Calculations with r2SCAN in VASP gave the maximum atomic spin moment and formation energy of 6 crystals of space group P-6m2, which are listed in the table.

| crystal | max. spin moment of an atom (μB) | formation energy (eV/atom) |
|---|---|---|
| Hf6VSiC4 | 1.818 | -0.8313 |
| Ti6VSiC4 | 1.611 | -0.8051 |
| Th2Co3Au | 1.628 | -0.1570 |
| Co6NiPt | 1.924 | -0.0705 |
| Fe2CoPt | 3.105 | -0.0564 |
| Fe6NiPt | 2.994 | -0.0164 |

A larger maximum atomic spin moment tended to go with a higher formation energy. Hf6VSiC4 (maximum atomic spin moment 1.818 μB, formation energy -0.8313 eV/atom) and Ti6VSiC4 (maximum atomic spin moment 1.611 μB, formation energy -0.8051 eV/atom) did not fit: the crystal with the larger maximum atomic spin moment had the lower formation energy. The maximum atomic spin moment hardly differed between Ti6VSiC4 (1.611 μB) and Th2Co3Au (1.628 μB), while the formation energy did: -0.8051 eV/atom against -0.1570 eV/atom.